**Table of minimum direct gap and mean nearest-neighbour distance for crystals of three elements**

The minimum direct gap and mean nearest-neighbour distance in this table were calculated for 9 crystals of three elements with PBE+U. The calculations were run in GPAW. The column for mean atomic mass needs no calculation, since it follows from the chemical formula.

| crystal | structure | minimum direct gap (eV) | mean atomic mass (u) | mean nearest-neighbour distance (Å) |
|---|---|---|---|---|
| MgCdF4 | Cmmm | 4.3 | 35 | 2.0627 |
| WMoO6 | P4mm | 0.2 | 47 | 1.8116 |
| TaNbO5 | Pm | 2.5 | 51 | 1.9282 |
| SrTiO3 | cubic perovskite | 2.2 | 37 | 2.1345 |
| MoTeO6 | P4mm | 1.3 | 40 | 1.8552 |
| SrHfO3 | cubic perovskite | 4.0 | 63 | 2.2502 |
| ZnCdF4 | Cmmm | 3.0 | 42 | 2.0927 |
| AlAgO2 | R-3m | 2.9 | 42 | 1.9899 |
| AlAuO2 | R-3m | 2.0 | 64 | 1.9981 |

Among these crystals, SrHfO3 has the largest mean nearest-neighbour distance, at 2.2502 Å, and WMoO6 the smallest, at 1.8116 Å. As a rule, though with some exceptions, the crystals with the larger minimum direct gaps also have the larger mean nearest-neighbour distances. MgCdF4 goes against this trend. Its minimum direct gap is larger than that of SrTiO3, 4.3 eV against 2.2 eV. Yet its mean nearest-neighbour distance is smaller, 2.0627 Å against 2.1345 Å. TaNbO5 and AlAuO2 form a further exception. The minimum direct gap of TaNbO5 is larger (2.5 eV versus 2.0 eV), while its mean nearest-neighbour distance (1.9282 Å) is smaller than that of AlAuO2 (1.9981 Å).